## Films with (11-20) faces that contain nitrogen: surface energy and mean nearest-neighbour distance

We calculated surface energy and mean nearest-neighbour distance for 9 films with (11-20) faces that contain nitrogen. The runs used PET-MAD-S 1.6 in UPET. Results are in the table.

| crystal | crystal structure | film | surface energy (J/m²) | mean nearest-neighbour distance (Å) |
|---|---|---|---|---|
| HfTaN2(11-20) | P-6m2 | 9.0 Å | 2.763 | 2.1414 |
| ScInN2(11-20) | P3m1 | 5.3 Å | 1.657 | 2.0597 |
| Al2CuSiN4(11-20) | P-6m2 | 6.3 Å | 1.823 | 1.8090 |
| NbMoN2(11-20) | P-6m2 | 4.3 Å | 2.707 | 2.0824 |
| NbW2CN2(11-20) | P-6m2 | 5.8 Å | 3.044 | 2.0849 |
| GaInN2(11-20) | R-3m | 9.4 Å | 1.583 | 2.0197 |
| NbMoCN(11-20) | P6_3mc | 5.9 Å | 2.860 | 2.0716 |
| Li4IN(11-20) | R-3m | 3.9 Å | 0.206 | 2.0677 |
| Ga2PN(11-20) | P3m1 | 3.5 Å | 0.356 | 1.9397 |

The surface energy of NbW2CN2(11-20) is the highest in the set (3.044 J/m²). The surface energy of Li4IN(11-20) is the lowest (0.206 J/m²). Sorting by surface energy roughly sorts by mean nearest-neighbour distance too. A higher surface energy mostly means a larger mean nearest-neighbour distance. The trend fails for Al2CuSiN4(11-20) and Li4IN(11-20). Of the two, Al2CuSiN4(11-20) has the higher surface energy, at 1.823 J/m² against 0.206 J/m². Yet its mean nearest-neighbour distance of 1.8090 Å is smaller than the 2.0677 Å of Li4IN(11-20). Grouped by whether they contain niobium: mean surface energy is 2.870 J/m² for the 3 that do and 1.398 J/m² for those that do not.